### Table of maximum atomic spin moment and density of states near the Fermi level for point defects in crystals that contain aluminium

Below are the maximum atomic spin moment and density of states near the Fermi level for 11 point defects in crystals that contain aluminium. I computed every value with r2SCAN in the unnamed code.

| crystal | crystal structure | defect | max. spin moment of an atom (μB) | DOS within 0.4 eV of the Fermi level (states/eV per atom) |
|---|---|---|---|---|
| Sr2AlMoO6 | Fm-3m | Al vacancy, cell of 39 atoms | 0.28 | 0.1 |
| TaAlCo2 | Heusler | W-doped, cell of 32 atoms | 1.23 | 0.2 |
| NbAlCo2 | Heusler | H interstitial, cell of 33 atoms | 1.25 | 0.2 |
| Al2NiCu | Cm | 11.1% Fe | 1.80 | 0.3 |
| AlFeCo2 | Heusler | Ir-doped, cell of 32 atoms | 2.99 | 0.3 |
| MnAlGe | P4/nmm | 12.5% Sn | 2.76 | 0.4 |
| Mn3Al10 | P6_3/mmc | middle pair of Ga dopants, cell of 26 atoms | 2.12 | 0.4 |
| Al2Pt | antifluorite | Mn-doped, cell of 24 atoms | 3.07 | 0.4 |
| AlNi | R-3m | Mn-doped, cell of 32 atoms | 3.34 | 0.5 |
| ThAl8Fe4 | I4/mmm | Fe-on-Al antisite (14-fold site), cell of 26 atoms | 2.86 | 0.5 |
| Nb4Al3 | P6/mmm | Cr-doped, cell of 28 atoms | 3.58 | 0.7 |

Of all rows, Cr-doped Nb4Al3 shows the largest maximum atomic spin moment, at 3.58 μB. The smallest maximum atomic spin moment belongs to the Al vacancy in Sr2AlMoO6, at 0.28 μB. Crystals with a higher density of states near the Fermi level mostly have a larger maximum atomic spin moment as well, though not in every case. One exception is Mn3Al10 (middle pair of Ga dopants): its density of states near the Fermi level is higher than that of Ir-doped AlFeCo2 (0.4 states/eV per atom against 0.3 states/eV per atom), yet its maximum atomic spin moment is smaller (2.12 μB against 2.99 μB). The Fe-on-Al antisite in ThAl8Fe4 and Mn-doped Al2Pt likewise do not fit. I get a higher density of states near the Fermi level for the Fe-on-Al antisite in ThAl8Fe4 (0.5 states/eV per atom) than for Mn-doped Al2Pt (0.4 states/eV per atom), and still the maximum atomic spin moment of the Fe-on-Al antisite in ThAl8Fe4 (2.86 μB) is smaller than that of Mn-doped Al2Pt (3.07 μB).